# Calculated band gaps for crystals with the wurtzite structure

What follows is a table of band gaps for 18 crystals with the wurtzite structure, computed with LDA in FLEUR. The crystal structures themselves had been relaxed beforehand with a different method, r2SCAN. Only the mean atomic mass is not a calculated value here. It is taken from the formula of each crystal. Keep in mind that LDA tends to give band gaps smaller than the measured values.

```
crystal  band gap (eV)  mean atomic mass (u)
GeSn              0.00                    96
InN               0.00                    64
TaN               0.00                    97
NbN               0.00                    53
YSe               0.00                    84
InAs              0.00                    95
GaSb              0.00                    96
InSb              0.00                   118
SiGe              0.36                    50
InP               0.41                    73
AlSb              0.91                    74
BP                0.92                    21
LaN               1.00                    76
BAs               1.08                    43
SiC               2.15                    20
MgTe              2.23                    76
MgS               3.21                    28
AlN               4.27                    20
```

On the whole, the mean atomic mass goes down as the band gap goes up: where the band gap is larger, the mean atomic mass is mostly lower. An example that does not fit is MgTe, whose band gap of 2.23 eV is larger than the 0.36 eV of SiGe, while its mean atomic mass, at 76 u, is higher than the 50 u of SiGe. The band gap is almost identical for AlSb and BP, at 0.91 eV and 0.92 eV. Their mean atomic mass is not: 74 u for AlSb and 21 u for BP.